The volume per atom, formation energy and density given here for 16 crystals that contain hafnium come from r2SCAN calculations in GPAW 26.7.0.

| crystal | structure | volume per atom (Å³) | formation energy (eV/atom) | density (g/cm³) |
|---|---|---|---|---|
| HfInIrRu | F-43m | 16.664 | -0.716 | 14.61 |
| HfAu2Sn | Heusler | 19.791 | -0.262 | 14.50 |
| HfTaC2 | Cm | 11.753 | -0.964 | 13.54 |
| Hf2GeC | Imm2 | 15.348 | -0.187 | 11.95 |
| Hf3Nb3C4 | P3m1 | 14.286 | -0.668 | 10.02 |
| HfVSi | P4/nmm | 15.956 | -0.785 | 8.93 |
| HfAl2PbO6 | P4/mmm | 10.172 | -2.702 | 8.74 |
| MgHfN2 | I4_1/amd | 11.176 | -1.678 | 8.57 |
| HfZnO3 | R3c | 11.569 | -2.862 | 8.38 |
| HfTi4NbN6 | P3m1 | 10.095 | -1.771 | 7.50 |
| Zr2Hf3Ti2Si5 | C2 | 17.672 | -0.413 | 7.47 |
| HfTiTa2Si8 | Cm | 15.097 | -0.396 | 7.45 |
| Zr3HfO8 | P-42m | 11.203 | -3.746 | 7.17 |
| ZrHfTi2Si4Ge4 | C222 | 16.056 | -0.440 | 6.62 |
| Hf2SiGeTe8 | Pmmm | 31.299 | -0.270 | 6.54 |
| Zr2HfSiC4 | P3m1 | 14.752 | -0.324 | 6.15 |

The formation energy is highest for Hf2GeC and lowest for Zr3HfO8, at -0.187 eV/atom and -3.746 eV/atom. Volume per atom and formation energy tend to rise together: a larger volume per atom mostly means a higher formation energy. HfInIrRu and Zr2HfSiC4 run against the tendency. HfInIrRu has the larger volume per atom, 16.664 Å³ against 14.752 Å³, yet the lower formation energy, -0.716 eV/atom against -0.324 eV/atom. The formation energy averages -3.103 eV/atom among the 3 crystals that contain oxygen and -0.683 eV/atom among the others. Similar volume per atom does not imply similar formation energy: HfTaC2 and HfZnO3 have 11.753 Å³ and 11.569 Å³ but -0.964 eV/atom and -2.862 eV/atom.

These calculations say nothing about whether every crystal listed can be made. Some of them exist only on paper.